# Maximum atomic spin moments of crystals of space group Immm

The table lists the maximum atomic spin moments of 13 crystals of space group Immm, calculated with r2SCAN in VASP. Structure relaxation was done separately, with PBEsol, before these runs. Unlike the other columns, the mean atomic mass is fixed by the formula alone.

```
crystal    max. spin moment of an atom (μB)  mean atomic mass (u)
BaY2MnO5                                4.3                  50.0
Mn3P4                                   3.9                  41.2
Mn3Ga4                                  3.6                  63.4
Mn5In6Co                                3.5                  85.2
Mn3Al4                                  3.3                  39.0
Mn5CoSn6                                2.8                  87.2
Mn3B4                                   2.4                  29.7
Mn5CoSi6                                2.2                  41.8
VW2N3                                   1.9                  76.8
ZnNi4O5                                 1.7                  38.0
BaY2NiO5                                1.6                  50.4
Al3CoNiRh                               1.1                  50.2
HfTiTa2O8                               0.8                  59.7
```

No clear trend links the mean atomic mass to the maximum atomic spin moment across these crystals. BaY2MnO5 and Al3CoNiRh have nearly the same mean atomic mass, 50.0 u and 50.2 u, but clearly different maximum atomic spin moments: 4.3 μB and 1.1 μB.